Density, band gap and volume per atom for a set of crystals that contain lanthanum

Here are the density, band gap and volume per atom I calculated for 10 crystals that contain lanthanum, using LAK as implemented in VASP 6.6.1. I included the mean atomic mass, though it comes from the formula alone and not from the calculations.

```
crystal    structure  density (g/cm³)  mean atomic mass (u)  band gap (eV)  volume per atom (Å³)
LaB6           Pm-3m             4.67                 29.11            0.0                10.353
CaLa2SiO6        R-3             5.78                 44.20            4.9                12.692
La2ZnSiO6        R-3             6.70                 46.73            4.8                11.588
La2ScGaO6      Fm-3m             6.32                 48.85            3.6                12.829
Sr2LaNbO6     P4/mmm             5.02                 50.30            0.0                16.649
La2LuAlO6     P4/mmm             7.15                 57.58            1.8                13.372
NaLaHf2O6     P4/mmm             7.41                 61.49            4.3                13.778
LaTaO4          Cmmm             7.03                 63.98            2.9                15.117
RbLaSe2         R-3m             4.52                 95.58            2.8                35.080
LaPt5         P6/mmm            15.81                185.72            0.0                19.509
```

RbLaSe2 comes out with the largest volume per atom in the table (35.080 Å³), and LaB6 with the smallest volume per atom (10.353 Å³). The mean atomic mass and the volume per atom broadly go together here, so that a higher mean atomic mass usually comes with a larger volume per atom.

NaLaHf2O6 and Sr2LaNbO6 go against the trend. With a mean atomic mass of 61.49 u, NaLaHf2O6 lies above Sr2LaNbO6 at 50.30 u, while its volume per atom is smaller, at 13.778 Å³ against 16.649 Å³. If you separate out the 7 crystals that contain oxygen, their mean volume per atom is 13.718 Å³, against 21.647 Å³ for the remaining ones.